For 11 crystals of two elements, the density and volume per atom were calculated with PBE, using VASP. The results are given in the following table. Unlike the other columns, the mean atomic mass was not calculated but derived from the formula.

```
crystal             density (g/cm³)  mean atomic mass (u)  volume per atom (Å³)
Ga3Sb (Im-3m)                  6.08                    83                  22.6
NiBr3 (ReO3 type)              4.16                    75                  29.8
SnAs2 (R3m)                    6.13                    90                  24.3
Sr2Ca (P4/mmm)                 2.25                    72                  53.0
B3N2 (R-3m)                    3.53                    12                   5.7
TiAl (P6/mmm)                  3.42                    37                  18.2
Pt2As (Pnnm)                  15.02                   155                  17.1
CuAs3 (Cu3Au type)             6.73                    72                  17.8
CsHf (CsCl type)               7.14                   156                  36.2
Na4N (Im-3m)                   1.59                    21                  22.1
Zn3O (ReO3 type)               4.74                    53                  18.6
```

The density ranges from 1.59 g/cm³ for Na4N to 15.02 g/cm³ for Pt2As. The data show that a higher mean atomic mass is usually found alongside a higher density. Against the tendency, B3N2 shows a higher density than Sr2Ca (3.53 g/cm³ against 2.25 g/cm³) together with a lower mean atomic mass (12 u against 72 u). That Sr2Ca is less dense than B3N2, while having the heavier atoms, is explained by the space those atoms occupy. The volume per atom is 53.0 Å³, compared with 5.7 Å³ in B3N2, and this outweighs the difference in mass. Averaged over the 3 crystals that contain arsenic, the density is 9.29 g/cm³, against 4.11 g/cm³ for the remaining crystals.